This table contains 10 crystals that contain tungsten. Their mean nearest-neighbour distance and density were not taken from experiment but calculated with PET-MAD-S 1.6+D3(BJ) in UPET 0.3.1. No calculation is required for the mean atomic mass, which is fixed by the formula.

| crystal | structure | mean nearest-neighbour distance (Å) | density (g/cm³) | mean atomic mass (u) |
|---|---|---|---|---|
| WMo3SeS7 | P3m1 | 2.4154 | 5.915 | 65 |
| W3MoSe12 | P4 | 2.3495 | 6.053 | 100 |
| WMoS4 | C2/m | 2.4030 | 6.319 | 68 |
| WMo3Se3S5 | Cm | 2.4324 | 6.383 | 72 |
| AlAgW2O8 | P2/c | 1.8585 | 7.676 | 53 |
| W4SeS7 | Cm | 2.4154 | 7.846 | 87 |
| W3SeS5 | Cm | 2.4175 | 7.980 | 88 |
| WMoTe2SeS | P3m1 | 2.5611 | 8.133 | 108 |
| W3MoTe3Se4S | Pm | 2.5468 | 8.624 | 115 |
| W2MoGe6 | C222 | 2.6262 | 11.309 | 100 |

At the upper end of the range of mean nearest-neighbour distance lies W2MoGe6 with 2.6262 Å. At the lower end lies AlAgW2O8 with 1.8585 Å. Crystals with a larger mean nearest-neighbour distance tend to have a higher density as well. One deviation is found for WMo3SeS7 and AlAgW2O8. The mean nearest-neighbour distance is 2.4154 Å for WMo3SeS7 and 1.8585 Å for AlAgW2O8, while the density is 5.915 g/cm³ and 7.676 g/cm³, so the density of WMo3SeS7 is lower despite its larger mean nearest-neighbour distance. A further exception is found for WMo3Se3S5 and W4SeS7: the mean nearest-neighbour distance of WMo3Se3S5 is larger (2.4324 Å against 2.4154 Å), yet its density is lower (6.383 g/cm³ against 7.846 g/cm³).